Below you will find 11 crystals that contain oxygen, together with their mean nearest-neighbour distance and density. These numbers were calculated using UPET and PET-OMat-S. Unlike the other columns, the mean atomic mass is simply worked out from the formula of each crystal.

| crystal | structure | mean nearest-neighbour distance (Å) | mean atomic mass (u) | density (g/cm³) |
|---|---|---|---|---|
| Y2Si2O7 | P2_1/m | 1.739 | 31 | 3.956 |
| SiO2 | P4_2/mnm | 1.774 | 20 | 4.131 |
| LaEuVPO8 | I-4m2 | 1.783 | 42 | 4.747 |
| Zr2SiGeO8 | Cmm2 | 1.891 | 34 | 5.223 |
| KZn2BCl2O3 | R32 | 1.920 | 33 | 2.561 |
| MgCo2O4 | spinel | 1.934 | 29 | 5.061 |
| MgNiPd2O4 | C2/m | 1.959 | 45 | 6.466 |
| Mg2Zn3O5 | R3m | 1.998 | 32 | 4.368 |
| LaTaPb2O6 | Pmm2 | 2.096 | 83 | 7.606 |
| La2AlTlO6 | P4/mmm | 2.107 | 61 | 7.425 |
| LaOF | R-3m | 2.467 | 58 | 5.966 |

Of the crystals in the table, LaTaPb2O6 has the highest density, at 7.606 g/cm³, and KZn2BCl2O3 has the lowest, at 2.561 g/cm³. There is a tendency here: the higher the mean atomic mass, the higher the density. It does not hold for every pair. Not every pair follows this. The density of KZn2BCl2O3 (2.561 g/cm³) is lower than that of MgCo2O4 (5.061 g/cm³), even though KZn2BCl2O3 has a higher mean atomic mass, 33 u against 29 u. KZn2BCl2O3 has heavier atoms than MgCo2O4, yet it is the less dense of the two. Its atoms take up more room, at 21.581 Å³ compared with 9.663 Å³, and since density is mean atomic mass over volume per atom, that is enough to account for it. Among the crystals in the table, 4 contain lanthanum. Their mean density is 6.436 g/cm³, whereas the mean for the others is 4.538 g/cm³.

A calculation like this says nothing about whether all of these crystals can be made. Some exist only on paper.